**Maximum gap near the Fermi level and distance to the site's neighbours in point defects in crystals that contain germanium**

Calculations with r2SCAN in the unnamed plane-wave code provide the maximum gap near the Fermi level and distance to the site's neighbours of the 8 point defects in crystals that contain germanium compiled below.

<table>
<tr><th>crystal</th><th>crystal structure</th><th>defect</th><th>max. gap near the Fermi level (eV)</th><th>mean distance to neighbours (Å)</th></tr>
<tr><td>GeO2</td><td>rutile</td><td>6.25% Se</td><td>2.158</td><td>1.9946</td></tr>
<tr><td>SiGeSnN4</td><td>Pm</td><td>In-doped, cell of 28 atoms</td><td>2.039</td><td>2.0578</td></tr>
<tr><td>Si2Ge</td><td>Cm</td><td>25% Ga</td><td>0.465</td><td>2.4077</td></tr>
<tr><td>MgGeP2</td><td>I-42d</td><td>25% Ag</td><td>1.304</td><td>2.4935</td></tr>
<tr><td>Zn2GeSnAs4</td><td>I-4</td><td>Pb-doped, cell of 40 atoms</td><td>0.374</td><td>2.6903</td></tr>
<tr><td>GeS</td><td>–</td><td>12.5% Sb, sheet</td><td>1.194</td><td>2.7594</td></tr>
<tr><td>CdGeAs2</td><td>I-42d</td><td>Bi-doped, cell of 40 atoms</td><td>0.203</td><td>2.7625</td></tr>
<tr><td>GeSb2Te4</td><td>–</td><td>Si-doped, sheet, cell of 28 atoms</td><td>0.749</td><td>2.9721</td></tr>
</table>

For the majority of entries, a larger maximum gap near the Fermi level is accompanied by a smaller distance to the site's neighbours. Comparing GeS with 12.5% Sb with Si2Ge with 25% Ga gives a counterexample. The maximum gap near the Fermi level of GeS with 12.5% Sb (1.194 eV) exceeds that of Si2Ge with 25% Ga (0.465 eV), while the distance to the site's neighbours of GeS with 12.5% Sb (2.7594 Å) is larger than that of Si2Ge with 25% Ga (2.4077 Å). The distance to the site's neighbours ranges from 1.9946 Å for GeO2 with 6.25% Se to 2.9721 Å for Si-doped GeSb2Te4.